## Volume per atom and maximum zone-centre phonon frequency without LO shift of crystals that contain oxygen

The table lists the volume per atom and maximum zone-centre phonon frequency without LO shift of 8 crystals that contain oxygen, calculated with MACE-MPA-0 in MACE.

```
crystal      structure  volume per atom (Å³)  max. phonon at Γ, no LO shift (cm⁻¹)
Na2Nb2Se3O3         R3                 18.80                                 531.8
SrTiO3            P4mm                 12.35                                 548.2
Lu2YSc3O9         P3m1                 12.18                                 583.6
HfNb2SnO8        P-4m2                 11.81                                 637.4
Hf3WO8            Cmmm                 12.71                                 708.7
BaZr2SnO6        I-42m                 14.81                                 743.9
Ti2NbVO8          C222                 12.38                                 769.3
Sr2TaInO6       P4/mmm                 14.21                                 776.9
```

At 18.80 Å³, the volume per atom of Na2Nb2Se3O3 is the largest in the table. That of HfNb2SnO8, at 11.81 Å³, is the smallest. In this table, the maximum zone-centre phonon frequency without LO shift and the volume per atom show no clear relation.

These calculations say nothing about whether every crystal listed can be made, and some are known only on paper.